# Results for crystals with the Heusler structure that contain germanium: Fermi velocity and mean nearest-neighbour distance

We computed the Fermi velocity and mean nearest-neighbour distance of 6 crystals with the Heusler structure that contain germanium at the AM05 level in SIESTA, and the table gathers the values.

| crystal | mean Fermi velocity (×10⁵ m/s) | mean nearest-neighbour distance (Å) |
|---|---|---|
| ZnCu2Ge | 8.654 | 2.581 |
| LiAg2Ge | 10.465 | 2.736 |
| LiCu2Ge | 10.864 | 2.513 |
| LiPd2Ge | 7.383 | 2.597 |
| Cu2AgGe | 10.430 | 2.627 |
| MgCu2Ge | 7.409 | 2.636 |

Comparing the mean nearest-neighbour distance with the Fermi velocity, no clear trend emerges across these crystals. At the top end of the mean nearest-neighbour distance values sits LiAg2Ge with 2.736 Å. At the bottom end is LiCu2Ge with 2.513 Å.